Data: electron affinity, minimum direct gap and ionisation energy of films that contain oxygen

For each of 13 films that contain oxygen, the table gives electron affinity, minimum direct gap and ionisation energy. These are r2SCAN results obtained with the unnamed code. Before these calculations, all structures had been relaxed with PBEsol.

| crystal | crystal structure | film | electron affinity (eV) | minimum direct gap (eV) | ionisation energy (eV) |
|---|---|---|---|---|---|
| SrTaNO2(010) | Pmc2_1 | 5.7 Å | 0.689 | 3.5 | 3.79 |
| LaLuY2O6(11-20) | P3m1 | 5.5 Å | 1.123 | 3.1 | 4.16 |
| Ag2O(111) | Pn-3m | 13.6 Å | 4.439 | 0.5 | 4.97 |
| In2Ag3BiO6(010) | C2/m | 15.3 Å | 3.332 | 1.9 | 5.12 |
| In4Te3O3(010) | Cm | 6.3 Å | 4.710 | 1.0 | 5.68 |
| ZrTiPb2O6(010) | Amm2 | 12.0 Å | 2.843 | 2.9 | 5.68 |
| MgZnO2(11-20) | P3m1 | 6.5 Å | 3.291 | 2.6 | 5.86 |
| MgGaInO4(11-20) | R3m | 5.0 Å | 3.908 | 2.1 | 6.03 |
| Zn3CdO4(11-20) | P3m1 | 8.2 Å | 4.702 | 1.3 | 6.04 |
| MgZn4O5(100) | I-4 | 10.8 Å | 4.580 | 1.6 | 6.18 |
| ScInO3(11-20) | R3c | 8.1 Å | 4.261 | 2.6 | 6.83 |
| ScGaO3(11-20) | R3c | 7.7 Å | 3.550 | 3.5 | 7.01 |
| SiO2(010) | Pna2_1 | 14.1 Å | 3.944 | 4.4 | 8.35 |

Of the crystals listed, SiO2(010) has the largest minimum direct gap and Ag2O(111) the smallest. The table shows a tendency toward a smaller minimum direct gap in crystals with a larger electron affinity. One exception: SiO2(010), with electron affinity 3.944 eV, has a minimum direct gap of 4.4 eV, while ZrTiPb2O6(010), with electron affinity 2.843 eV, has 2.9 eV. So SiO2(010) has the larger electron affinity but its minimum direct gap is larger. Compared with In2Ag3BiO6(010), ScInO3(11-20) too has the larger electron affinity (4.261 eV against 3.332 eV) but a minimum direct gap that is larger (2.6 eV against 1.9 eV). Although MgGaInO4(11-20) and SiO2(010) are nearly equal in electron affinity, at 3.908 eV and 3.944 eV, their minimum direct gap differs clearly, at 2.1 eV and 4.4 eV.